The following table gives calculated values of the distance to the site's neighbours, change in volume per atom and maximum atomic spin moment for 7 point defects in crystals that contain aluminium. All calculations were carried out with r2SCAN in VASP 6.6.1.

```json
[
  {"crystal": "MnAl2O4", "crystal structure": "spinel", "defect": "Cu-doped, cell of 28 atoms", "mean distance to neighbours (Å)": 1.981, "change in volume (%)": -1.2, "max. spin moment of an atom (μB)": 4.41},
  {"crystal": "AlTlS2", "crystal structure": "P6_3/mmc", "defect": "Mn-doped, cell of 32 atoms", "mean distance to neighbours (Å)": 2.473, "change in volume (%)": 0.3, "max. spin moment of an atom (μB)": 3.88},
  {"crystal": "AlNi3", "crystal structure": "Cu3Au type", "defect": "Cu-doped, cell of 32 atoms", "mean distance to neighbours (Å)": 2.510, "change in volume (%)": 0.3, "max. spin moment of an atom (μB)": 0.38},
  {"crystal": "LuAl3O6", "crystal structure": "R3", "defect": "Hg-doped, cell of 40 atoms", "mean distance to neighbours (Å)": 2.306, "change in volume (%)": 0.5, "max. spin moment of an atom (μB)": 0.13},
  {"crystal": "ScAl2GaO6", "crystal structure": "R3", "defect": "Zn-doped, cell of 40 atoms", "mean distance to neighbours (Å)": 2.087, "change in volume (%)": 1.6, "max. spin moment of an atom (μB)": 0.10},
  {"crystal": "Al2SiO5", "crystal structure": "P-1", "defect": "Pb-doped, cell of 32 atoms", "mean distance to neighbours (Å)": 2.242, "change in volume (%)": 8.5, "max. spin moment of an atom (μB)": 0.30},
  {"crystal": "Al2CO", "crystal structure": "P-6m2", "defect": "P-doped, cell of 32 atoms", "mean distance to neighbours (Å)": 2.325, "change in volume (%)": 9.7, "max. spin moment of an atom (μB)": 0.07}
]
```

Where the maximum atomic spin moment was larger, the change in volume per atom was mostly smaller. An exception was found in Pb-doped Al2SiO5 and Hg-doped LuAl3O6. Although the maximum atomic spin moment was larger for Pb-doped Al2SiO5 (0.30 μB) than for Hg-doped LuAl3O6 (0.13 μB), the change in volume per atom of Pb-doped Al2SiO5 was larger: 8.5 % against 0.5 %.